On the net spin moment per atom and bulk modulus of crystals of three elements

For 11 crystals of three elements we list here the net spin moment per atom and bulk modulus, which were obtained from calculations with PBEsol, carried out in the unnamed code.

```
crystal,structure,net moment per atom (μB),bulk modulus (GPa)
MnRu5Sn6,C2/m,0.411,147
Co2NiSn,P4/mmm,0.530,196
MgVS2,C2/m,0.000,92
MgCr2O4,spinel,0.857,186
Ti2Al5Ag,Amm2,0.012,114
Mn3AlCo4,Im-3m,1.497,222
Ga2Ni9Ge,P-3m1,0.147,211
NiMoSi,half-Heusler,0.453,197
MnFeB2,Pmn2_1,0.766,300
Sr2MnO3,Immm,0.531,101
ZrVF6,Fm-3m,0.000,88
```

Comparing the net spin moment per atom with the bulk modulus, one finds that the two mostly rise together, a larger net spin moment per atom going with a higher bulk modulus in most of the table. The tendency does not hold everywhere. Compared with Ga2Ni9Ge, Sr2MnO3 has the larger net spin moment per atom (0.531 μB against 0.147 μB) but a bulk modulus that is lower, 101 GPa against 211 GPa. Among these crystals the bulk modulus is highest for MnFeB2, at 300 GPa, and lowest for ZrVF6, at 88 GPa.